Calculations with PBE in PySCF yielded the net spin moments per atom of 6 crystals that contain selenium, which are listed below. The crystal structures had previously been relaxed with rev-vdW-DF2. Unlike the other columns, the mean atomic mass is determined by the formula alone and is not a result of the calculations.

```
crystal	structure	mean atomic mass (u)	net moment per atom (μB)
ReSnSe4	P2/m	103	0.16
CrSe2	Pa-3	70	0.71
ReMoSe4	P-6m2	100	0.09
CrSe2	Fd-3m	70	0.74
CrSe2	CdI2 type	70	0.74
ReWSe4	P-6m2	114	0.10
```

Separating the 3 crystals that contain rhenium from the others gives mean values of the net spin moment per atom of 0.12 μB and 0.73 μB, respectively. Crystals with a larger net spin moment per atom tend to have a lower mean atomic mass. One departure from the trend involves ReSnSe4 and ReMoSe4: ReSnSe4 has the larger net spin moment per atom of the two (0.16 μB versus 0.09 μB) but the higher mean atomic mass (103 u versus 100 u).